# Crystals of space group P4/mmm and their densities of states near the Fermi level

For 7 crystals of space group P4/mmm we calculated the densities of states near the Fermi level with PW91 in FLEUR MaX-R8.1, and the table collects those values. The structures weren't relaxed again. They had been relaxed with LDA before. The mean atomic mass column is just worked out from the formula of each crystal.

```
crystal	DOS within 0.2 eV of the Fermi level (states/eV per atom)	mean atomic mass (u)
InAg	0.333	111.3
CaNbSO2	0.271	39.4
SrNbSO2	0.259	48.9
TiCrCN	0.586	31.5
TiAlCN	0.061	25.2
TiMoCN	0.498	42.5
Ga5Sb4As	0.488	91.1
```

Among these crystals, TiCrCN has the highest density of states near the Fermi level, 0.586 states/eV per atom, while TiAlCN has the lowest, 0.061 states/eV per atom. So here the density of states near the Fermi level doesn't follow the mean atomic mass in any obvious way.